Crystals that contain tin: calculated transverse speed of sound and bulk modulus

The transverse speed of sound and bulk modulus of 11 crystals that contain tin are listed below. They were computed with the unnamed code, using r2SCAN+rVV10.

| crystal | transverse speed of sound (km/s) | bulk modulus (GPa) |
|---|---|---|
| Ca2SnO4 (Pbam) | 3.876 | 136 |
| Ca4SnPbO8 (P2/m) | 3.468 | 128 |
| TiSnPb2O6 (P4mm) | 2.742 | 136 |
| HfGeSn2O8 (Pm) | 2.649 | 183 |
| ZrTiSnPbO6 (R3m) | 2.616 | 137 |
| LuSc3Au4Sn4 (P-43m) | 2.324 | 103 |
| Lu3ScAu4Sn4 (P-43m) | 2.156 | 101 |
| Sn3PbTe4 (Pm-3m) | 2.103 | 46 |
| GeSn2Se2S (P3m1) | 2.014 | 38 |
| SnPbTe2 (P4/mmm) | 1.998 | 46 |
| SnPb3Te4 (Pm-3m) | 1.908 | 45 |

The bulk modulus of HfGeSn2O8 is 183 GPa, the highest in the table. The bulk modulus of GeSn2Se2S is 38 GPa, the lowest. Most crystals with a higher bulk modulus also have a higher transverse speed of sound. The rule is not strict.

Compare ZrTiSnPbO6 with Ca4SnPbO8. The bulk modulus is higher for ZrTiSnPbO6 (137 GPa) than for Ca4SnPbO8 (128 GPa). Still, the transverse speed of sound of ZrTiSnPbO6 is lower, at 2.616 km/s against 3.468 km/s. Among the crystals, 5 contain oxygen. Their mean bulk modulus is 144 GPa, against 63 GPa for the rest. Ca2SnO4 and ZrTiSnPbO6 have nearly the same bulk modulus, 136 GPa and 137 GPa. Their transverse speed of sound differs clearly, 3.876 km/s against 2.616 km/s.